# Calculated mean nearest-neighbour distance, band gap and effective hole mass of crystals that contain sodium

Here 12 crystals that contain sodium are set out with their mean nearest-neighbour distance, band gap and effective hole mass. None of these figures is measured: each was computed with PBE in VASP.

```
crystal              mean nearest-neighbour distance (Å)  band gap (eV)  hole mass (mₑ)
NaAg4Br5 (C2/m)                                    2.912          1.085             0.8
Na3Tl2Ag3Se4 (Cm)                                  2.765          1.123             0.9
NaMn2InSe4 (I-42m)                                 2.583          1.397             1.6
Na3LiH4 (Pm-3m)                                    2.336          3.554             1.0
Na2YAuCl6 (Fm-3m)                                  2.854          1.850             0.8
NaCaLaCl6 (P312)                                   2.797          4.388             1.7
Na2Pb2I3Cl3 (P-4m2)                                3.145          1.999             0.7
NaLi7O4 (R-3m)                                     1.840          2.243             3.2
K2Na2GeSe4 (Fddd)                                  2.712          1.447             1.0
NaCuHgI4 (P222)                                    2.738          0.851             1.0
NaTlI2 (P4/mmm)                                    3.587          2.186             0.7
NaLiTa2S6 (R3)                                     2.397          1.026             1.0
```

At one end of the range of mean nearest-neighbour distances stands NaTlI2, with 3.587 Å. At the other end is NaLi7O4, with 1.840 Å. As a general tendency, where the effective hole mass is larger, the mean nearest-neighbour distance is smaller. Compare NaCaLaCl6 with Na3LiH4. The effective hole mass of NaCaLaCl6 is larger (1.7 mₑ against 1.0 mₑ), while its mean nearest-neighbour distance is larger (2.797 Å against 2.336 Å). We cannot tell from such calculations whether every crystal here can be made, and some are known only on paper.